Below are calculated volume per atom and Young's modulus for 12 crystals that contain silicon. The calculations used LDA and ran in VASP.

| crystal | structure | volume per atom (Å³) | Young's modulus (GPa) |
|---|---|---|---|
| SiSn | P-6m2 | 26.588 | 90.82 |
| SiSn | wurtzite | 26.707 | 98.51 |
| Si3As4 | P-43m | 20.832 | 106.63 |
| Mg8SiGe3 | Pm-3m | 20.788 | 106.99 |
| Si3Sn | P-4m2 | 22.863 | 119.06 |
| Si2Ge3Sn | Imm2 | 22.878 | 120.61 |
| ZrMoSi2 | Pmm2 | 15.848 | 173.77 |
| ZrPtSi | half-Heusler | 18.416 | 182.82 |
| HfMoSi2 | Pmm2 | 15.507 | 198.19 |
| Ni3Si | Cu3Au type | 10.119 | 318.73 |
| WMoSi4 | C2/m | 13.196 | 460.76 |
| WMoSi4 | Cmmm | 13.197 | 472.20 |

The Young's modulus ranges from 90.82 GPa for SiSn (P-6m2) up to 472.20 GPa for WMoSi4 (Cmmm). Crystals with a larger volume per atom mostly have a lower Young's modulus. The rule is not strict, though.

The tendency does not hold for Si2Ge3Sn and Si3As4. With 22.878 Å³ against 20.832 Å³, Si2Ge3Sn has the larger volume per atom, but with 120.61 GPa against 106.63 GPa, its Young's modulus is higher. On average, the Young's modulus is 326.23 GPa for the 4 crystals that contain molybdenum, and 143.02 GPa for the others.